Calculations with PET-OMat-S in UPET gave the density, Debye temperature and volume per atom of 16 crystals that contain cobalt, which are collected in the table.

| crystal | density (g/cm³) | elastic Debye temperature (K) | volume per atom (Å³) |
|---|---|---|---|
| Na3InCo2O6 (C2/m) | 5.11 | 539.15 | 10.76 |
| Al2CoCu (R3m) | 5.49 | 422.52 | 13.35 |
| CoNiPd2Pt2 (P2_1/m) | 14.20 | 313.78 | 14.04 |
| FeCoB (Amm2) | 7.84 | 617.35 | 8.87 |
| In2CoNi2 (P3m1) | 8.41 | 232.94 | 16.03 |
| Co2NiCu (Pmm2) | 9.01 | 432.35 | 11.07 |
| Co3Ni4Ge4 (P3m1) | 8.57 | 349.21 | 12.37 |
| FeCoB2 (Pmn2_1) | 7.20 | 735.32 | 7.86 |
| CoNiPt2 (I-4m2) | 15.72 | 313.04 | 13.41 |
| CoIr3 (Cu3Au type) | 19.33 | 407.31 | 13.65 |
| Al2CoCu7 (Pm) | 7.51 | 354.42 | 12.34 |
| MnCoNi2 (C2/m) | 8.47 | 434.67 | 11.33 |
| CoCu (P4/mmm) | 8.92 | 358.12 | 11.41 |
| AlCoCu (half-Heusler) | 5.88 | 112.73 | 14.07 |
| MnFe4Co3Pt2 (Pm) | 11.08 | 353.84 | 12.67 |
| Fe2Co2NiPd3 (P2/m) | 9.72 | 398.36 | 12.97 |

Among these crystals the Debye temperature is highest for FeCoB2 (735.32 K) and lowest for AlCoCu (112.73 K). The data indicate that a lower Debye temperature is usually found alongside a larger volume per atom. One departure from this concerns CoIr3 and Co3Ni4Ge4. Although the volume per atom of CoIr3 is larger, at 13.65 Å³ against 12.37 Å³, its Debye temperature is higher, at 407.31 K against 349.21 K. The mean Debye temperature is 526.22 K among the 4 crystals that contain iron and 355.85 K among the remainder.

Whether each of these crystals can actually be prepared is not established by such calculations. Some are known only as computed structures.